### Band gap, elastic constant C33 and volume per atom of crystals of three elements

Below are band gap, elastic constant C33 and volume per atom for 10 crystals of three elements. All values come from PBE calculations run in Quantum ESPRESSO.

| crystal | band gap (eV) | C33 (GPa) | volume per atom (Å³) |
|---|---|---|---|
| LiHF2 (R-3m) | 8.041 | 192.94 | 8.9 |
| CsNaCl2 (R-3m) | 4.604 | 30.59 | 32.4 |
| NaBiF4 (R-3m) | 4.473 | 53.09 | 15.8 |
| Cs5ICl4 (P4/mmm) | 4.052 | 24.56 | 46.0 |
| ScGaO3 (R32) | 3.676 | 274.40 | 11.0 |
| ScInN2 (P-4m2) | 1.224 | 157.99 | 15.3 |
| LiBiO3 (R-3) | 1.163 | 67.67 | 13.0 |
| CaPdBr6 (R-3) | 0.714 | 39.58 | 30.0 |
| NaNbSe2 (P6_3/mmc) | 0.479 | 101.44 | 20.8 |
| Al2RhIr (P4/mmm) | 0.000 | 299.81 | 13.6 |

The highest elastic constant C33 belongs to Al2RhIr with 299.81 GPa, the lowest elastic constant C33 to Cs5ICl4 with 24.56 GPa. Elastic constant C33 and volume per atom mostly change in opposite directions, with higher elastic constants C33 going along with smaller volumes per atom.

The trend does not always hold. ScInN2 has a higher elastic constant C33 than LiBiO3 (157.99 GPa against 67.67 GPa), yet its volume per atom is larger: 15.3 Å³ compared with 13.0 Å³. The 3 crystals that contain sodium have a mean elastic constant C33 of 61.71 GPa, the others one of 150.99 GPa.

PBE usually gives volumes slightly larger than measured, and so densities slightly too low.